**Computed density and volume per atom for crystals that contain iron**

We calculated the density and volume per atom of 14 crystals that contain iron with r2SCAN+rVV10, running the calculations in VASP. The table gathers the results. The mean atomic mass in the table is not a result of the calculations. It follows directly from the chemical formula.

```
crystal           structure  density (g/cm³)  volume per atom (Å³)  mean atomic mass (u)
VFeBi          half-Heusler            10.31                16.945                 105.3
FeSe              rock salt             6.28                17.825                  67.4
TaFeSb         half-Heusler            11.56                17.165                 119.5
Sr2NbFeO6            P4/mmm             5.55                12.565                  42.0
V2Fe2BiAs             P-4m2             9.05                15.220                  82.9
LaFeTe3    cubic perovskite             6.71                28.571                 115.5
FePt              CsCl type            14.80                14.079                 125.5
Fe3Pd            Cu3Au type             8.83                12.882                  68.5
FeNi3                  R-3m             8.94                10.768                  58.0
FeBiTe3    cubic perovskite             7.83                27.461                 129.5
ScFeO3                 P4mm             4.15                11.914                  29.8
FeSi                  P2_13             6.55                10.636                  42.0
V2FeMo              Heusler             8.22                12.807                  63.4
FePS3                  C2/m             3.15                19.318                  36.6
```

The highest density belongs to FePt (14.80 g/cm³), the lowest to FePS3 (3.15 g/cm³). As a rough rule, crystals with a higher density also tend to have a higher mean atomic mass. VFeBi and FeBiTe3 run against this tendency. VFeBi has the higher density of the two (10.31 g/cm³ and 7.83 g/cm³), while its mean atomic mass is lower (105.3 u and 129.5 u). Although the atoms of FeBiTe3 are heavier, it is the less dense of the two. This is because its volume per atom is 27.461 Å³, compared with 16.945 Å³ for VFeBi.